Below are 17 crystals that contain oxygen. Their formation energy, band gap, density and mean nearest-neighbour distance were computed at the r2SCAN level with the unnamed code.

```
crystal	structure	formation energy (eV/atom)	band gap (eV)	density (g/cm³)	mean nearest-neighbour distance (Å)
Cs2TeSeO8	I-4m2	-0.852	0.00	3.932	1.964
NaO	P-62m	-1.198	2.48	2.668	1.934
Ti4In2NO	P-3m1	-1.327	0.00	6.561	2.319
SnPb5O8	P4_22_12	-1.355	1.81	8.373	2.135
Nb3SnPb2O9	P-3m1	-2.116	0.00	7.943	2.191
V2MoO8	Cmm2	-2.286	1.27	3.745	1.719
AlGaGeO5	Pc	-2.355	3.82	4.394	1.788
Ba6NO3F2	C2/m	-2.524	0.00	5.882	2.724
LiTa2CuO6	R-3	-2.582	1.09	8.119	1.989
ZrTiPb2O6	R3m	-2.620	3.00	7.975	2.053
HfGeO4	P2_1/c	-2.712	3.33	8.028	1.916
Nd2CuO4	I4/mmm	-2.761	0.00	7.492	2.165
BaTi2PbO6	Amm2	-2.974	2.76	6.950	2.019
Hf2TiSnO8	P2	-3.137	3.57	6.781	2.000
Ca2TiNbO6	P4/mmm	-3.198	0.00	4.331	2.094
YTiO3	cubic perovskite	-3.258	0.00	5.338	2.089
LaYV2O8	I-4	-3.261	3.23	5.017	1.839
```

Compare any two crystals in the table. In most cases, the one with the larger mean nearest-neighbour distance has the smaller band gap. An example against the trend is Hf2TiSnO8 compared with V2MoO8. With 2.000 Å against 1.719 Å, Hf2TiSnO8 has the larger mean nearest-neighbour distance. Its band gap, however, is larger: 3.57 eV against 1.27 eV. Take SnPb5O8 (mean nearest-neighbour distance 2.135 Å) and Nd2CuO4 (mean nearest-neighbour distance 2.165 Å). These values are close. The band gaps, 1.81 eV and 0.00 eV, are not.